**Overview of the calculated Fermi velocity, density of states near the Fermi level and maximum atomic spin moment of crystals of three elements**

The table collects the calculated Fermi velocity, density of states near the Fermi level and maximum atomic spin moment of 11 crystals of three elements, obtained with AM05 as implemented in VASP.

| crystal | mean Fermi velocity (×10⁵ m/s) | DOS within 0.2 eV of the Fermi level (states/eV per atom) | max. spin moment of an atom (μB) |
|---|---|---|---|
| Ni2WSb (Heusler) | 2.5 | 1.24 | 0.00 |
| MnCoNi2 (F-43m) | 1.4 | 1.61 | 2.92 |
| VNiSi (half-Heusler) | 1.5 | 1.34 | 0.72 |
| CoNi2Ru (F-43m) | 1.5 | 1.76 | 1.64 |
| CoCu2Ag (Pmm2) | 2.9 | 0.89 | 1.51 |
| MnNiSb (half-Heusler) | 8.1 | 0.25 | 3.58 |
| MnGaCo2 (Heusler) | 1.9 | 0.57 | 2.67 |
| MnGaRh2 (Heusler) | 2.2 | 0.66 | 3.37 |
| MnCo2Ge (Heusler) | 5.1 | 0.32 | 2.98 |
| GaFe2Co (F-43m) | 2.5 | 0.78 | 2.52 |
| FeRu2Sn (Heusler) | 3.5 | 0.67 | 3.05 |

The largest maximum atomic spin moment in the table is found for MnNiSb (3.58 μB), and the smallest maximum atomic spin moment for Ni2WSb (0.00 μB). An inverse relation between maximum atomic spin moment and density of states near the Fermi level is seen: the crystals with a larger maximum atomic spin moment mostly show a lower density of states near the Fermi level. One deviation is seen for MnCoNi2 compared with CoCu2Ag: the maximum atomic spin moment is larger for MnCoNi2 (2.92 μB) than for CoCu2Ag (1.51 μB), whereas the density of states near the Fermi level of MnCoNi2 (1.61 states/eV per atom) is higher than that of CoCu2Ag (0.89 states/eV per atom). CoNi2Ru and Ni2WSb likewise run counter to the trend, since for CoNi2Ru a larger maximum atomic spin moment (1.64 μB versus 0.00 μB) is accompanied by a higher density of states near the Fermi level (1.76 states/eV per atom versus 1.24 states/eV per atom). Averaged over the 5 crystals that contain manganese, the maximum atomic spin moment is 3.10 μB. For the other crystals, the average is 1.57 μB.